# Values of formation energy, mean nearest-neighbour distance and density in crystals that contain niobium

The 13 crystals that contain niobium in the table below were calculated with mBEEF in VASP, and for each we give the formation energy, mean nearest-neighbour distance and density.

```
crystal    structure  formation energy (eV/atom)  mean nearest-neighbour distance (Å)  density (g/cm³)
TaNb6         I4/mmm                     −0.0050                                2.832             10.0
NbVMo2         F-43m                     −0.0948                                2.708              9.1
NbAl3         I4/mmm                     −0.4715                                2.698              4.6
TaNb4C2N3      P-6m2                     −0.8118                                2.210              9.4
HfNbO4       P-42_1m                     −3.1988                                2.021              7.7
NbAu3         P4/mmm                     −0.1787                                2.859             16.8
Nb3Al2Mo3        R32                     −0.2495                                2.584              8.1
NbRe            Cmmm                     −0.1682                                2.723             14.8
TiNbMo2        F-43m                     −0.0587                                2.744              8.7
Nb4VC2N3       P-6m2                     −0.7865                                2.184              7.7
Ta3Nb2        I4/mmm                      0.0007                                2.825             13.9
TaNb            Cmmm                     −0.0034                                2.828             13.1
Nb2P3          P-6m2                     −0.6838                                2.356              5.5
```

Of all the entries, NbAu3 reaches the largest mean nearest-neighbour distance (2.859 Å), while HfNbO4 has the smallest mean nearest-neighbour distance (2.021 Å). The formation energy and the mean nearest-neighbour distance largely go together in this set: a higher formation energy usually comes with a larger mean nearest-neighbour distance.

One exception is given by TiNbMo2 and NbAu3: the formation energy is higher for TiNbMo2 (−0.0587 eV/atom) than for NbAu3 (−0.1787 eV/atom), while the mean nearest-neighbour distance is smaller for TiNbMo2 (2.744 Å) than for NbAu3 (2.859 Å). Another case runs against the tendency as well. Although the formation energy of Ta3Nb2 (0.0007 eV/atom) is higher than that of TaNb6 (−0.0050 eV/atom), the mean nearest-neighbour distance of Ta3Nb2 is smaller than that of TaNb6, with 2.825 Å against 2.832 Å.